We calculated the volume per atom and density of 10 crystals of space group Cm at the PET-OMat-S level with UPET. The values are listed in the table below. The mean atomic mass requires no calculation, being determined by the composition of each crystal.

```
crystal      volume per atom (Å³)  mean atomic mass (u)  density (g/cm³)
FeCoNi4Pt3                   12.6                 103.9            13.65
Ta2NbW3C6                    11.1                  89.9            13.49
Nb2W2Mo                      16.8                 129.9            12.82
VMnAg5                       17.1                  92.2             8.96
GaIn3N4                      15.0                  58.8             6.53
Zn2Cd3TeSe4                  28.4                  91.1             5.32
GaInAsP                      25.0                  72.6             4.82
Si2Ge9Sn                     24.2                  69.0             4.74
Si4SnC                       19.8                  40.5             3.40
MgMnS2                       18.1                  35.8             3.29
```

The volume per atom ranges from 11.1 Å³ for Ta2NbW3C6 to 28.4 Å³ for Zn2Cd3TeSe4. On the whole, the volume per atom tends to be smaller where the density is higher. A comparison of Zn2Cd3TeSe4 and MgMnS2 runs against this tendency. Zn2Cd3TeSe4 has the higher density of the two (5.32 g/cm³ against 3.29 g/cm³), while its volume per atom (28.4 Å³) is larger than that of MgMnS2 (18.1 Å³). Zn2Cd3TeSe4 occupies more volume per atom than MgMnS2 but is nonetheless denser. The explanation lies in the mean atomic mass, 91.1 u against 35.8 u, as density is obtained by dividing this mass by the volume per atom.